# Crystals that contain yttrium: minimum optical phonon frequency and Poisson's ratio

Using MACE-MPA-0 in MACE 0.3.16, we obtained the minimum optical phonon frequency and Poisson's ratio of 19 crystals that contain yttrium. The table shows them.

| crystal | min. optical phonon at Γ (cm⁻¹) | Poisson's ratio |
|---|---|---|
| LuYAl2O6 (P4/mmm) | -94 | 0.218 |
| YSc2N3 (Immm) | 178 | 0.195 |
| YInN2 (P4/mmm) | 106 | 0.244 |
| Y2SiSnO7 (Cm) | 100 | 0.332 |
| YZrN2 (R-3m) | 131 | 0.224 |
| YAl2BiO6 (P-3m1) | 75 | 0.325 |
| YScGa2O6 (R3) | 137 | 0.319 |
| YInCu2O4 (C2/m) | 83 | 0.371 |
| Y2Te2S (P-6m2) | 33 | 0.341 |
| Y6ScAlN8 (P2/m) | -139 | 0.242 |
| Y3MgO (Pm-3m) | 113 | 0.259 |
| YScGa2O6 (P2_1/c) | -62 | 0.311 |
| Na3Y2ScO6 (C2/m) | 113 | 0.242 |
| Y2SiGeO7 (Cm) | 98 | 0.325 |
| YAs3O8 (Cm) | 58 | 0.119 |
| YGaN2 (P4/mmm) | -251 | 0.267 |
| LuY3O6 (R3) | 129 | 0.301 |
| Y2Al3GaN6 (Cm) | 89 | 0.324 |
| YGa2N3 (P-3m1) | -148 | 0.389 |

YSc2N3 has the highest minimum optical phonon frequency, 178 cm⁻¹. YGaN2 has the lowest minimum optical phonon frequency, -251 cm⁻¹. The minimum optical phonon frequency does not follow the Poisson's ratio in any clear way here. The mean minimum optical phonon frequency is -47 cm⁻¹ among the 5 crystals that contain gallium and 70 cm⁻¹ among the remaining ones. YInN2 and Y6ScAlN8 have nearly the same Poisson's ratio, 0.244 and 0.242. Their minimum optical phonon frequencies differ clearly: 106 cm⁻¹ and -139 cm⁻¹. Imaginary phonon frequencies appear in the table as negative numbers. Their presence means that this form of the structure is not stable.